Comparing electron affinity, minimum direct gap and ionisation energy across films that contain sulfur

All of the numbers in the following table come from calculations with HSE06@PBE, run in GPAW. They give the electron affinity, minimum direct gap and ionisation energy of 9 films that contain sulfur. For these calculations we started from crystal structures that had been relaxed with PBEsol.

```
crystal,crystal structure,film,electron affinity (eV),minimum direct gap (eV),ionisation energy (eV)
MgCdSeS(11-20),R3m,4.2 Å,3.324,3.5,6.9
Zn2Cd2Te3S(11-20),–,"9 Å, S at the surface",3.727,2.2,5.9
InBiS3(010),P2_1/m,3.9 Å,3.469,3.1,6.5
SnS2(110),I-42d,12.2 Å,4.657,2.6,7.2
SnS(110),Pnma,5.6 Å,4.141,1.6,5.5
BaCaS2(11-20),R-3m,6.3 Å,1.842,2.5,4.4
ZrHfSO3(010),–,"10 Å, S at the surface",3.955,3.8,7.7
AgGaS2(110),I-42d,10.0 Å,3.969,2.8,6.8
ZnCd2SeS2(100),I-4m2,6.1 Å,3.751,2.5,6.2
```

The minimum direct gap and the ionisation energy generally go up together here: where the minimum direct gap is larger, the ionisation energy is usually higher too. Not every pair follows the trend, however. InBiS3(010) has a larger minimum direct gap than SnS2(110), with 3.1 eV compared with 2.6 eV, but its ionisation energy of 6.5 eV is lower than the 7.2 eV of SnS2(110). If we sort the table by ionisation energy, ZrHfSO3(010) comes out on top with 7.7 eV, and BaCaS2(11-20) sits at the bottom with 4.4 eV.